**Computed effective hole mass, minimum optical phonon frequency and effective electron mass: crystals that contain sulfur**

For 13 crystals that contain sulfur, effective hole mass, minimum optical phonon frequency and effective electron mass were calculated with PBEsol in Quantum ESPRESSO 7.5 and are tabulated below. The column of mean atomic mass needs no calculation, since the formula fixes it.

\begin{tabular}{lrrrr}
\hline
crystal & hole mass (mₑ) & min. optical phonon at Γ (cm⁻¹) & mean atomic mass (u) & electron mass (mₑ) \\
\hline
HfTiS4 (I-4) & 2.0 & 74 & 59 & 1.3 \\
Hf2SN2 (P6\_3/mmc) & 0.4 & 53 & 83 & 0.4 \\
BaCa2S3 (P-3m1) & 0.5 & 87 & 52 & 0.4 \\
CaPbS2 (R-3m) & 0.3 & 76 & 78 & 0.3 \\
GaAuS2 (R-3m) & 0.5 & 67 & 83 & 0.2 \\
Zn2CdS3 (P3m1) & 0.4 & 45 & 57 & 0.1 \\
Ga2Se2S (Cm) & 0.8 & 44 & 66 & 0.1 \\
CdZnS2 (P6\_3mc) & 0.4 & 36 & 60 & 0.1 \\
Zn3CdSeS3 (Pm) & 0.4 & 48 & 60 & 0.1 \\
Zn3CdSeS3 (R3m) & 0.3 & 62 & 60 & 0.1 \\
ZnCd2SeS2 (Imm2) & 0.3 & 52 & 72 & 0.1 \\
Cd2SeS (R3m) & 0.2 & 36 & 84 & 0.1 \\
Zn2HgSe2S (Imm2) & 0.1 & 31 & 87 & 0.1 \\
\hline
\end{tabular}

The minimum optical phonon frequency spans from 31 cm⁻¹ for Zn2HgSe2S to 87 cm⁻¹ for BaCa2S3. Crystals whose effective electron mass is larger tend to have a higher minimum optical phonon frequency as well. This does not hold for Hf2SN2 and GaAuS2. Although Hf2SN2 has the larger effective electron mass (0.4 mₑ against 0.2 mₑ), its minimum optical phonon frequency of 53 cm⁻¹ is lower than the 67 cm⁻¹ of GaAuS2. For the 6 entries that contain selenium, the mean minimum optical phonon frequency comes to 46 cm⁻¹, compared with 63 cm⁻¹ for the rest.